**Point defects in crystals that contain titanium: density of states near the Fermi level and change in volume per atom**

This section treats 19 point defects in crystals that contain titanium. The table gives their density of states near the Fermi level and change in volume per atom, each computed with PBEsol in Quantum ESPRESSO.

```
crystal      crystal structure                      defect  DOS within 0.4 eV of the Fermi level (states/eV per atom)  change in volume (%)
TiMn2                 P6_3/mmc                      25% Hf                                                       1.29                   2.8
Ti2AuPd                   Pmm2                      25% Ga                                                       1.08                  -1.1
Ti3Ta2Nb3C4               P3m1                    8.33% Cl                                                       0.64                   1.9
TiSi                      Cmmm                      25% Nb                                                       0.59                   2.5
Ti6P5C                    P2/m                       10% O                                                       0.57                  -3.4
Ti2Pt2SiGe              Pmn2_1  Al-doped, cell of 24 atoms                                                       0.52                   0.7
Ti2VN3                  I4/mmm  Fe-doped, cell of 30 atoms                                                       0.50                   0.4
Ti2AlN                P6_3/mmc   C-doped, cell of 32 atoms                                                       0.44                   0.7
Ti3CrN4                 P4/mmm   C-doped, cell of 32 atoms                                                       0.43                   0.4
Ti2CO                     R-3m   P-doped, cell of 28 atoms                                                       0.43                   4.2
Ti4NbN5                   C2/m   O-doped, cell of 30 atoms                                                       0.42                   0.3
TiN                  rock salt  Sb-doped, cell of 54 atoms                                                       0.39                   1.6
ZrTi3N4                   Cmmm                     12.5% O                                                       0.38                   0.6
ZrTiSi2                 Pmc2_1                      25% Hf                                                       0.37                  -0.4
TiNbAlC                  P-3m1                      25% Zr                                                       0.35                   2.1
Zr2HfTi2N5                R-3m                       20% C                                                       0.32                   1.3
ZrTiCN                     R3m  Se-doped, cell of 28 atoms                                                       0.31                   4.9
TiTa2C3                  P-3m1  Ge-doped, cell of 24 atoms                                                       0.31                   5.0
HfTiC2                    C2/m                      25% Nb                                                       0.19                   1.0
```

Ge-doped TiTa2C3 shows the largest change in volume per atom in the table (5.0 %), while Ti6P5C with 10% O shows the smallest (-3.4 %). We find no clear connection between the change in volume per atom and the density of states near the Fermi level of these crystals.